## Calculated elastic constant C11, elastic constant C13 and volume per atom for crystals of space group P-6m2

Calculations with MACE-MPA-0 in MACE 0.3.16 give the elastic constant C11, elastic constant C13 and volume per atom shown here. The set holds 15 crystals of space group P-6m2. Unlike the other values, the mean atomic mass is not computed. It is read off the formula.

| crystal | C11 (GPa) | C13 (GPa) | volume per atom (Å³) | mean atomic mass (u) |
|---|---|---|---|---|
| VMnC2 | 406.6 | 203 | 8.666 | 32.5 |
| WMo7N8 | 682.2 | 249 | 9.936 | 60.5 |
| Co2Ni2SiGe | 309.4 | 118 | 11.221 | 56.0 |
| Li2NbCuO4 | 131.4 | 38 | 11.752 | 29.3 |
| Co4PtGe | 317.3 | 116 | 12.453 | 83.9 |
| Cu6RhIr | 228.2 | 99 | 12.650 | 84.6 |
| ZrMoCS | 268.3 | 125 | 13.979 | 57.8 |
| LaScIn2O6 | 176.8 | 65 | 15.089 | 51.0 |
| Ni3Ag3Sn2 | 132.3 | 81 | 16.127 | 92.1 |
| Pd4GeSn | 166.4 | 88 | 16.422 | 102.8 |
| Pt4GeSn | 194.9 | 129 | 16.567 | 161.9 |
| Sr2Au2AsP | 119.4 | 30 | 24.369 | 112.5 |
| Na3BrCl2 | 35.7 | 7 | 25.090 | 36.6 |
| Na6GeSe | 25.8 | 4 | 27.139 | 36.2 |
| CaCdAsI | 31.7 | 12 | 34.531 | 88.6 |

Crystals with a higher elastic constant C13 mostly have a higher elastic constant C11 as well. The trend is not strict. One exception is Pt4GeSn compared with Co4PtGe. The elastic constant C13 of Pt4GeSn is higher (129 GPa against 116 GPa). Its elastic constant C11, 194.9 GPa, is still lower than the 317.3 GPa of Co4PtGe. WMo7N8 has the highest elastic constant C13 in the table, at 249 GPa. Na6GeSe has the lowest elastic constant C13, at 4 GPa.